## Calculated gap between filled and empty levels and maximum atomic spin moment of point defects in crystals that contain zirconium

Calculations with LDA in CP2K provided the gap between filled and empty levels and maximum atomic spin moment for the 12 point defects in crystals that contain zirconium in the following table. Before these calculations, all structures had been relaxed with PBEsol.

```
crystal     crystal structure                                             defect  gap between filled and empty levels (eV)  max. spin moment of an atom (μB)
ZrMnO3                    R-3                  Mn interstitial, cell of 41 atoms                                     0.000                              4.65
ZrZnO3                    R3c                       Zr vacancy, cell of 39 atoms                                     0.000                              0.00
ZrS2                        –                 S vacancy, sheet, cell of 35 atoms                                     0.000                              0.00
ZrTiO4                     Cm                                            16.7% V                                     0.110                              0.91
ZrSi3Ge2N8                 Pm          N vacancy (site 1 of 8), cell of 41 atoms                                     0.153                              0.43
Zr3Si3N8                   R3         N vacancy (next to 1 Si), cell of 27 atoms                                     0.164                              0.37
ZrO2                 I4_1/amd                       Zr vacancy, cell of 29 atoms                                     0.179                              0.66
Mg4ZrTiO8                C2/m         Mg vacancy (6-fold site), cell of 27 atoms                                     0.298                              0.56
ZrTiPb2O6                P4mm                          V-doped, cell of 40 atoms                                     0.334                              0.95
Zr3GeO8                 I-42m                          V-doped, cell of 24 atoms                                     0.426                              1.15
ZrTi2Pb3O9               Pmm2                         Ag-doped, cell of 30 atoms                                     0.480                              0.33
ZrSiO4                   Imm2  12.5% Sb, −1.5% biaxial strain in the (110) plane                                     0.544                              0.44
```

Sorting the entries by maximum atomic spin moment gives no recognizable pattern in the gap between filled and empty levels.